## Computed maximum gap near the Fermi level and change in volume per atom for point defects in crystals that contain barium

Calculations with PBEsol in CP2K gave the maximum gap near the Fermi level and change in volume per atom of 11 point defects in crystals that contain barium, which are collected in the table below.

```
crystal	crystal structure	defect	max. gap near the Fermi level (eV)	change in volume (%)
BaS	I4/mmm	25% Sb, +1% biaxial strain in the (001) plane	0.73	3.91
BaAg2S2	C2/m	8.33% As, −3% biaxial strain in the (10-10) plane	0.47	0.48
Ba2NaLiH6	Fm-3m	Pb-doped, cell of 40 atoms	1.14	4.66
BaSrTi2O6	I4mm	Sb-doped, cell of 30 atoms	2.00	1.92
Ba2ZrHfO6	Fm-3m	25% V	1.51	-1.87
BaI2	P-62m	S-doped, cell of 27 atoms	2.29	-1.91
Ba2SiO4	Pnma	Sn-doped, cell of 28 atoms	3.38	5.31
BaGeB2O6	R-3	S-doped, cell of 40 atoms	3.18	3.00
BaCu2O2	I4_1/amd	25% H	1.18	0.45
Ba3ZnN2O	P4/mmm	As-doped, cell of 28 atoms	0.73	4.89
BaZrS3	Pnma	8.33% Cl	1.00	0.10
```

The values did not reveal any clear connection between the maximum gap near the Fermi level and the change in volume per atom.